What follows is a set of 6 crystals of space group Imma that contain tin, with the density and band gap of each worked out by calculation with PBE in CP2K.

| crystal | density (g/cm³) | band gap (eV) |
|---|---|---|
| TiSnS4 | 3.615 | 0.00 |
| Si5Sn2 | 3.768 | 0.00 |
| HfSnS4 | 4.891 | 0.20 |
| TiSnSe4 | 5.099 | 0.00 |
| BaZrSn2O7 | 6.182 | 2.08 |
| ZnCdSnO4 | 6.296 | 0.23 |

Where the density is higher, the band gap is usually larger as well. The trend is not without exceptions. The density of TiSnSe4 is higher than that of HfSnS4, 5.099 g/cm³ compared with 4.891 g/cm³, but the band gap of TiSnSe4 is smaller: 0.00 eV against 0.20 eV.